Here are 11 films that contain silicon with their surface energy and work function. The values were calculated with PBE, using Quantum ESPRESSO 7.5.

```
crystal        crystal structure    film  surface energy (J/m²)  work function (eV)
Hf4ZnSi(100)                I422   9.9 Å                  2.172                3.08
VSi(010)                    Amm2  10.5 Å                  2.106                4.10
TaSi2(001)                I4/mmm   8.2 Å                  1.893                4.15
MoSiGe(110)                 I4mm   4.6 Å                  1.821                4.27
W3Si4Ge2(010)               C2/m   9.2 Å                  2.005                4.41
TiSi2(001)                  Cmcm   8.9 Å                  1.596                4.48
HfPdSi(010)                 Pnma   3.9 Å                  1.909                4.49
MgSiP2(10-10)               R-3m   5.1 Å                  0.800                4.72
TiPtSi2(010)              Pmc2_1   9.4 Å                  1.268                4.76
Si6GeC(010)                   Cm   9.3 Å                  1.235                4.88
NiPtSi(110)         half-Heusler   7.8 Å                  1.492                4.97
```

On the whole, the work function goes down as the surface energy goes up: where the surface energy is higher, the work function is mostly smaller. The tendency does not hold for NiPtSi(110) and MgSiP2(10-10). Although NiPtSi(110) has a higher surface energy (1.492 J/m² against 0.800 J/m²), its work function (4.97 eV) is larger than that of MgSiP2(10-10) (4.72 eV). Of the crystals in the table, Hf4ZnSi(100) has the highest surface energy (2.172 J/m²) and MgSiP2(10-10) the lowest surface energy (0.800 J/m²).